For 11 crystals that contain zinc, mean nearest-neighbour distance and formation energy were calculated with r2SCAN+SOC using the unnamed plane-wave code. The results are given below.

\begin{tabular}{lrrr}
\hline
crystal & structure & mean nearest-neighbour distance (Å) & formation energy (eV/atom) \\
\hline
ZrZn4As2N2 & P4/mmm & 2.211 & -0.33 \\
TiZnPt2 & Heusler & 2.686 & -0.79 \\
ZnCdSeS & R3m & 2.413 & -0.84 \\
Zn6Te3Se2S & P31m & 2.456 & -0.67 \\
ZnCu2PbSe2S2 & Fmm2 & 2.370 & -0.43 \\
MgZn5Te6 & P-31m & 2.881 & -0.32 \\
Zn6Te3SeS2 & P31m & 2.435 & -0.68 \\
Zn2InN & R-3m & 2.334 & 0.14 \\
HfZn3Al3 & R-3m & 2.784 & -0.15 \\
Y3Zn2Au & P4/mmm & 3.072 & -0.60 \\
TaZn2 & cubic Laves & 2.631 & -0.15 \\
\hline
\end{tabular}

Mean nearest-neighbour distance ranges from 2.211 Å for ZrZn4As2N2 to 3.072 Å for Y3Zn2Au. In this set of crystals, mean nearest-neighbour distance shows no clear dependence on formation energy.